The table lists lattice parameter a and degree of spin polarisation near the Fermi level for 10 crystals of space group P-6m2 that contain selenium, calculated with PBE+D3(BJ) in the unnamed plane-wave code.

```
crystal    a (Å)  degree of spin polarisation (%)
LaVTe2Se2   4.01                               80
VBiSe4      3.51                               11
VCoSe2S2    3.26                               26
VFeSe2S2    3.22                               34
ScVTe2Se2   3.69                                7
VGaSe2S2    3.39                               35
YVTe2Se2    3.86                               19
ReWSe4      3.27                                8
ReTeSe      3.39                               15
VMnSe2S2    3.18                               38
```

LaVTe2Se2 has the largest lattice parameter a, 4.01 Å. VMnSe2S2 has the smallest, 3.18 Å. In this set, lattice parameter a does not follow degree of spin polarisation near the Fermi level in any clear way. The 4 crystals that contain tellurium have a mean lattice parameter a of 3.74 Å. The others average 3.31 Å. The series ScVTe2Se2 3.69 Å, YVTe2Se2 3.86 Å, LaVTe2Se2 4.01 Å shows lattice parameter a increasing at every step down the group.